For 19 crystals of two elements, the elastic constant C11, density and linear thermal expansion coefficient at 300 K were calculated with PBEsol in VASP. The values are collected in the following table.

| crystal | structure | C11 (GPa) | density (g/cm³) | linear thermal expansion at 300 K (×10⁻⁶/K) |
|---|---|---|---|---|
| HfOs | CsCl type | 444.3 | 18.349 | 5.5 |
| LuPd3 | Cu3Au type | 216.5 | 12.766 | 11.4 |
| TlHg | CsCl type | 37.5 | 12.743 | 36.6 |
| TaNi3 | I4/mmm | 333.1 | 12.456 | 8.5 |
| OsO2 | rutile | 332.7 | 11.562 | 2.4 |
| Nb7Au | Im-3m | 290.6 | 10.194 | 7.5 |
| LuB2 | P6/mmm | 448.3 | 9.969 | 6.0 |
| Bi4S3 | R-3m | 80.9 | 8.082 | 15.2 |
| CaPd2 | cubic Laves | 153.8 | 7.633 | 11.6 |
| LuAl2 | cubic Laves | 189.7 | 6.718 | 11.6 |
| NbP | WC type | 280.2 | 6.605 | 5.2 |
| CaNi2 | cubic Laves | 155.1 | 5.918 | 13.5 |
| CuBr | wurtzite | 70.2 | 5.457 | 10.8 |
| Al2Pd | antifluorite | 161.9 | 5.216 | 9.6 |
| LiGa | Fd-3m | 69.5 | 4.371 | 26.9 |
| SnP3 | R-3m | 120.9 | 4.348 | 10.1 |
| BaSi2 | P4_332 | 89.7 | 4.347 | 11.1 |
| Mg2Ge | antifluorite | 112.3 | 3.131 | 15.4 |
| Si7Sn | P-4m2 | 164.0 | 3.029 | 2.9 |

Crystals with a larger linear thermal expansion coefficient at 300 K tend to have a lower elastic constant C11. One counterexample is TaNi3, whose linear thermal expansion coefficient at 300 K of 8.5 ×10⁻⁶/K is larger than that of Si7Sn (2.9 ×10⁻⁶/K). Its elastic constant C11 of 333.1 GPa is nevertheless higher than the 164.0 GPa found for Si7Sn. Of all entries, LuB2 shows the highest elastic constant C11 and TlHg the lowest, with values of 448.3 GPa and 37.5 GPa.